Crystals that contain barium: densities of states near the Fermi level

Below are 10 crystals that contain barium with their densities of states near the Fermi level. We computed them with PW91, using GPAW 26.7.0. The relaxed structures come from PBEsol. Unlike the other columns, the mean atomic mass follows directly from the formula.

| crystal | DOS within 0.2 eV of the Fermi level (states/eV per atom) | mean atomic mass (u) |
|---|---|---|
| BaSrTa2O6 (Fm-3m) | 0.22 | 68 |
| Ba2FeWO6 (Fm-3m) | 0.22 | 61 |
| BaNbO3 (cubic perovskite) | 0.25 | 56 |
| BaNb2SnO6 (P4/mmm) | 0.31 | 54 |
| Ba2CuWO6 (Fm-3m) | 0.41 | 62 |
| BaSrRu2O6 (Imm2) | 0.43 | 52 |
| Ba2CoWO6 (Fm-3m) | 0.47 | 61 |
| BaMnSbF (P4/nmm) | 0.64 | 83 |
| BaSrRu2O6 (Amm2) | 0.65 | 52 |
| Ba6NaLiN2 (P-6m2) | 0.76 | 88 |

Knowing the mean atomic mass of a crystal here does not tell much about its density of states near the Fermi level.